**A table of crystals that contain aluminium and their volume per atom and density**

The table lists 7 crystals that contain aluminium. For each one it gives the volume per atom and density. All values were calculated with TM in VASP.

```
crystal            volume per atom (Å³)  density (g/cm³)
MnAlCo2 (Heusler)                11.172            7.423
AlFe3 (Fm-3m)                    11.452            7.051
Ta4Al3 (P6/mmm)                  16.413           11.631
Al3InSe4 (Pm-3m)                 20.918            5.077
Al2GaAs2P (Imm2)                 21.729            3.878
AlSb (wurtzite)                  28.973            4.263
AlSb (P4_2/mnm)                  30.474            4.052
```

Crystals with a larger volume per atom mostly have a lower density. The rule is not strict, though. The tendency does not hold for Ta4Al3 and MnAlCo2. With 16.413 Å³ against 11.172 Å³, Ta4Al3 has the larger volume per atom, but with 11.631 g/cm³ against 7.423 g/cm³, its density is higher. The atoms of Ta4Al3 take up more room than those of MnAlCo2. Yet Ta4Al3 is the denser of the two. The reason is mass. The atoms of Ta4Al3 weigh 115.0 u on average, against 49.9 u for MnAlCo2.